For 8 crystals of space group P321 I ran PET-MAD-S 1.6 calculations in UPET 0.3.1. The table gives the resulting volume per atom, density and formation energy. The mean atomic mass column comes straight from the formula.

| crystal | volume per atom (Å³) | mean atomic mass (u) | density (g/cm³) | formation energy (eV/atom) |
|---|---|---|---|---|
| TaNbN2 | 11.5 | 75.5 | 10.924 | -1.3022 |
| TaNbC2 | 12.2 | 74.5 | 10.122 | -0.3001 |
| Na3Sc3Ag6As4P2 | 19.3 | 67.4 | 5.795 | -0.6380 |
| NaScAg2AsP | 19.0 | 64.9 | 5.680 | -0.6354 |
| Li2PbF6 | 11.9 | 37.2 | 5.216 | -2.6139 |
| Li2SnF6 | 11.2 | 27.4 | 4.044 | -2.9786 |
| Li2GeF6 | 10.2 | 22.3 | 3.619 | -2.9835 |
| Li2SiF6 | 9.6 | 17.3 | 2.989 | -3.4002 |

TaNbC2 has the highest formation energy in the table, -0.3001 eV/atom. Li2SiF6 has the lowest, -3.4002 eV/atom. Crystals with a larger volume per atom mostly have a higher formation energy too. Compare Na3Sc3Ag6As4P2 and TaNbC2. The volume per atom of Na3Sc3Ag6As4P2 is larger (19.3 Å³ against 12.2 Å³), but its formation energy, -0.6380 eV/atom, is lower than that of TaNbC2, -0.3001 eV/atom. In the series Li2SiF6 -3.4002 eV/atom, Li2GeF6 -2.9835 eV/atom, Li2SnF6 -2.9786 eV/atom, Li2PbF6 -2.6139 eV/atom, one element steps down its group, and the formation energy rises at each step.